We calculated the volume per atom and density for 10 crystals that contain tellurium with PBE in VASP 6.6.1. The results are given in the table. The mean atomic mass in the table was not a result of the calculations but followed directly from the formula.

| crystal | mean atomic mass (u) | volume per atom (Å³) | density (g/cm³) |
|---|---|---|---|
| TeO (Fd-3m) | 71.80 | 16.3 | 7.3 |
| In3Mo3Te (Pm-3m) | 108.56 | 23.5 | 7.7 |
| TeF (Fmmm) | 73.30 | 25.4 | 4.8 |
| Si2BiTe5 (I4/mmm) | 112.89 | 26.2 | 7.2 |
| MgZn2TeSe2 (P4mm) | 73.43 | 28.3 | 4.3 |
| NbNiTe3 (cubic perovskite) | 106.88 | 31.3 | 5.7 |
| GeSb4Te4 (P-3m1) | 118.90 | 31.8 | 6.2 |
| Na3SbTe3 (P2_13) | 81.93 | 32.4 | 4.2 |
| K3TbTe2 (R-3m) | 88.57 | 35.4 | 4.2 |
| NaScTe2 (Cmmm) | 80.79 | 56.1 | 2.4 |

At one end of the range stood NaScTe2, with a volume per atom of 56.1 Å³, the largest volume per atom in the table. At the other end stood TeO, with 16.3 Å³. When the crystals were compared by volume per atom and by density, a larger volume per atom was mostly matched by a lower density. For GeSb4Te4 compared with TeF, the tendency was reversed. The volume per atom was 31.8 Å³ against 25.4 Å³, while the density was 6.2 g/cm³ against 4.8 g/cm³, so GeSb4Te4 had the larger volume per atom and still the higher density. We found GeSb4Te4 to be denser than TeF even though its volume per atom was larger. Its mean atomic mass was 118.90 u, compared with 73.30 u for TeF. Because density is the ratio of these two quantities, the heavier atoms of GeSb4Te4 accounted for the result.